**Computed densities of states near the Fermi level of crystals that contain indium**

For 10 crystals that contain indium, I calculated the densities of states near the Fermi level with HSE06 in the unnamed code, and the results are in the table below. The crystal structures were relaxed with r2SCAN before these calculations. Unlike the other columns, the mean atomic mass is simply worked out from the formula.

```
crystal      structure  mean atomic mass (u)  DOS within 0.2 eV of the Fermi level (states/eV per atom)
Ga3InSb2As2       P3m1                    90                                                      0.017
Ga2InSb2P         P3m1                    88                                                      0.048
In2AsN             R3m                    80                                                      0.135
In3NiCu           P3m1                    93                                                      0.176
InCu6Sn          Fm-3m                    77                                                      0.212
InAg6Sn          Fm-3m                   110                                                      0.216
InAu6Sn          Fm-3m                   177                                                      0.241
MgTi4InC2        P-6m2                    44                                                      0.368
InNi3         P6_3/mmc                    73                                                      0.377
In2Ni3Au        P6/mmm                   100                                                      0.490
```

No clear link shows up between the density of states near the Fermi level and the mean atomic mass in this set.